### Films that contain germanium: electron affinity, minimum direct gap, mean nearest-neighbour distance and ionisation energy

Below are 20 films that contain germanium with their electron affinity, minimum direct gap, mean nearest-neighbour distance and ionisation energy. All values are calculated: PBEsol, run in GPAW.

```
crystal           crystal structure                               film  electron affinity (eV)  minimum direct gap (eV)  mean nearest-neighbour distance (Å)  ionisation energy (eV)
SiGe3Cl(010)                      –  13 Å, H-capped, Cl at the surface                   5.603                      0.2                                 2.31                     5.8
Ge2SnPb(100)                 Pmn2_1                              4.4 Å                   4.222                      0.3                                 2.66                     4.5
SnGeSiC(11-20)                 P3m1                              7.4 Å                   4.339                      0.3                                 2.05                     4.6
PtGeO3(010)                      Cc                              5.9 Å                   5.573                      0.5                                 1.87                     6.0
GeSnTeSe(11-20)                 R3m                              6.3 Å                   4.224                      0.6                                 2.64                     4.5
Ge2PbSe3(001)                     –             9 Å, Ge at the surface                   4.698                      0.6                                 2.80                     5.3
GeS(11-20)                      R3m                              5.6 Å                   4.127                      0.7                                 2.35                     4.7
Ge4Te2SeS(010)                   Cm                              4.0 Å                   4.038                      0.7                                 2.56                     4.6
Mg2Ge(111)             antifluorite                              7.3 Å                   2.763                      0.8                                 2.72                     3.4
Ge3Te2S(010)                     Cm                              8.1 Å                   4.097                      0.8                                 2.61                     4.8
Ge2TeS(11-20)                   R3m                              4.0 Å                   4.009                      1.0                                 2.52                     4.9
Ge3Sn2Te3S2(010)                 Cm                              4.1 Å                   3.810                      1.0                                 2.63                     4.8
GeSnSeS(110)                 Pmc2_1                             11.7 Å                   4.090                      1.0                                 2.50                     4.9
BeGeAsP(11-20)                  R3m                              3.8 Å                   4.451                      1.4                                 2.19                     5.6
GeSe2(110)                    I-42d                              8.2 Å                   4.583                      1.5                                 2.30                     6.0
GeSnO4(010)                  P2_1/c                              9.3 Å                   6.361                      1.7                                 1.90                     8.1
Sc2GeS4(100)                  I-4m2                              5.2 Å                   4.068                      1.7                                 2.43                     5.0
GeS2(110)                     I-42d                             11.8 Å                   4.613                      2.0                                 2.19                     6.6
MgGeO3(10-11)                   R-3                              8.2 Å                   3.566                      2.3                                 1.87                     5.9
GeO2(100)                  P4_2/mnm                              6.6 Å                   6.194                      2.4                                 1.86                     8.5
```

The ionisation energy and the mean nearest-neighbour distance tend to move in opposite directions here. Compare Ge2PbSe3(001) and SnGeSiC(11-20). The ionisation energy of Ge2PbSe3(001) is higher (5.3 eV against 4.6 eV), but its mean nearest-neighbour distance, 2.80 Å, is larger than that of SnGeSiC(11-20), 2.05 Å.